## The defect formation energy, outward shift of the neighbours and maximum shift of a host atom of point defects in crystals that contain gallium

For 9 point defects in crystals that contain gallium, the defect formation energy, outward shift of the neighbours and maximum shift of a host atom were calculated with PBEsol using the unnamed plane-wave code, and the results are collected in the table below.

\begin{tabular}{lrrrrr}
\hline
crystal & crystal structure & defect & defect formation energy (eV) & mean outward shift of neighbours (Å) & max. shift of a host atom (Å) \\
\hline
Al2GaN3 & Cmc2\_1 & Ga-on-Al antisite (site 2 of 2), cell of 48 atoms & 1.787 & 0.05 & 0.1 \\
AlGaO3 & R-3 & Al-on-Ga antisite, cell of 40 atoms & -2.852 & -0.05 & 0.1 \\
Al5GaAs3P3 & P3m1 & P-on-Ga antisite, cell of 48 atoms & 2.336 & -0.02 & 0.1 \\
Al2GaInN4 & Cm & Ga-on-In antisite (site 1 of 2), cell of 32 atoms & -1.418 & -0.15 & 0.2 \\
AlGa2Sb3 & P3m1 & Ga-on-Sb antisite (site 1 of 6), cell of 36 atoms & 1.073 & -0.17 & 0.2 \\
GaAs & Cmc2\_1 & Ga vacancy, +1\% biaxial strain in the (10-10) plane, cell of 31 atoms & 2.580 & -0.27 & 0.3 \\
GaB2As2N & P3m1 & B-on-Ga antisite, cell of 54 atoms & 1.628 & -0.30 & 0.3 \\
AlGa3O6 & Cm & Al vacancy, cell of 39 atoms & 12.450 & 0.24 & 0.5 \\
Ga2InB2Sb5 & R3m & Sb-on-B antisite (site 2 of 2), cell of 30 atoms & -0.576 & 0.32 & 0.5 \\
\hline
\end{tabular}

The outward shift of the neighbours ranges from −0.30 Å for the B-on-Ga antisite in GaB2As2N to 0.32 Å for the Sb-on-B antisite in Ga2InB2Sb5. Within this table, the maximum shift of a host atom and the outward shift of the neighbours show no clear relation to each other. The mean outward shift of the neighbours is −0.20 Å for the 3 crystals that contain arsenic and 0.04 Å for those that do not. Energies are reported for neutral defects, the atoms being exchanged with the pure elements.